## Computed values of lattice parameter a and Fermi velocity, crystals of space group R-3m that contain nickel

The table below lists 7 crystals of space group R-3m that contain nickel with their lattice parameter a and Fermi velocity. All values were calculated with PBE in SIESTA 5.4.2.

```
crystal  a (Å)  mean Fermi velocity (×10⁵ m/s)
FeNi     2.513                             3.5
NiCuRu2  2.630                             3.1
NiPd     2.689                             2.8
NiPt     2.714                             3.2
NiW      2.714                             4.1
AlNi     2.729                             6.1
InNi     3.057                             5.8
```

- The Fermi velocity is highest for AlNi (6.1 ×10⁵ m/s) and lowest for NiPd (2.8 ×10⁵ m/s).
- On the whole, a larger lattice parameter a tends to come with a higher Fermi velocity.
- This does not hold for NiPd and FeNi. The lattice parameter a of NiPd is larger (2.689 Å against 2.513 Å), but its Fermi velocity of 2.8 ×10⁵ m/s is lower than the 3.5 ×10⁵ m/s of FeNi.